Crystals of space group Pmm2: mean nearest-neighbour distance, density of states near the Fermi level, density and formation energy

Listed below are 9 crystals of space group Pmm2 together with their mean nearest-neighbour distance, density of states near the Fermi level, density and formation energy. The values come from r2SCAN calculations performed in the unnamed plane-wave code.

\begin{tabular}{lrrrr}
\hline
crystal & mean nearest-neighbour distance (Å) & DOS within 0.2 eV of the Fermi level (states/eV per atom) & density (g/cm³) & formation energy (eV/atom) \\
\hline
ZrNbCN & 2.254 & 0.69 & 7.233 & -0.77 \\
HfTi2TaSi4 & 2.591 & 0.47 & 7.474 & -0.42 \\
ZrHfMo2Si4 & 2.560 & 0.49 & 7.274 & -0.35 \\
Ti2WMoSi4 & 2.571 & 0.43 & 6.841 & -0.29 \\
ZrTaMo2Si4 & 2.540 & 0.53 & 7.570 & -0.20 \\
Ru2AsS & 2.402 & 0.49 & 8.421 & -0.03 \\
CuAg5Sn2 & 2.887 & 0.28 & 9.647 & 0.06 \\
Ni3Ag3Sn2 & 2.654 & 0.57 & 9.759 & 0.12 \\
Zn3Ag3Si2 & 2.717 & 0.29 & 7.565 & 0.24 \\
\hline
\end{tabular}

The mean nearest-neighbour distances and densities of states near the Fermi level broadly run against each other: where the mean nearest-neighbour distance is larger, the density of states near the Fermi level is mostly lower. The trend does not hold for Ni3Ag3Sn2 and ZrHfMo2Si4. Although the mean nearest-neighbour distance of Ni3Ag3Sn2 is larger (2.654 Å compared with 2.560 Å), its density of states near the Fermi level of 0.57 states/eV per atom is higher than the 0.49 states/eV per atom of ZrHfMo2Si4.